Table of Young's modulus, density, bulk modulus and mean nearest-neighbour distance for crystals of two elements

We ran PET-OMat-S calculations in UPET for 11 crystals of two elements. The table shows the resulting Young's modulus, density, bulk modulus and mean nearest-neighbour distance.

| crystal | Young's modulus (GPa) | density (g/cm³) | bulk modulus (GPa) | mean nearest-neighbour distance (Å) |
|---|---|---|---|---|
| Hf2Ag (Cmmm) | 77.66 | 12.64 | 99 | 3.011 |
| Al3Co (P6_3/mmc) | 142.16 | 4.10 | 124 | 2.441 |
| Ti3Ga (Fm-3m) | 86.17 | 5.38 | 107 | 2.775 |
| Si7Ge (P-43m) | 143.00 | 2.69 | 84 | 2.376 |
| GeSb (rock salt) | 53.06 | 6.52 | 66 | 2.915 |
| InSb (NiAs type) | 17.04 | 6.63 | 44 | 3.096 |
| AlMo3 (Cu3Au type) | 125.86 | 8.45 | 204 | 2.797 |
| Fe3Ge2 (P-6m2) | 161.52 | 7.59 | 133 | 2.390 |
| NbO (Pm-3m) | 320.44 | 7.01 | 241 | 2.131 |
| ThPb2 (P4/nmm) | 46.95 | 11.36 | 58 | 3.262 |
| GeSe (rock salt) | 78.01 | 5.52 | 48 | 2.835 |

The Young's modulus is highest for NbO (320.44 GPa) and lowest for InSb (17.04 GPa). Compare the Young's modulus and mean nearest-neighbour distance columns. Mostly, where the Young's modulus is higher, the mean nearest-neighbour distance is smaller. Take Hf2Ag and GeSb. The Young's modulus of Hf2Ag is higher (77.66 GPa vs. 53.06 GPa), but its mean nearest-neighbour distance is larger (3.011 Å vs. 2.915 Å). This goes against the trend.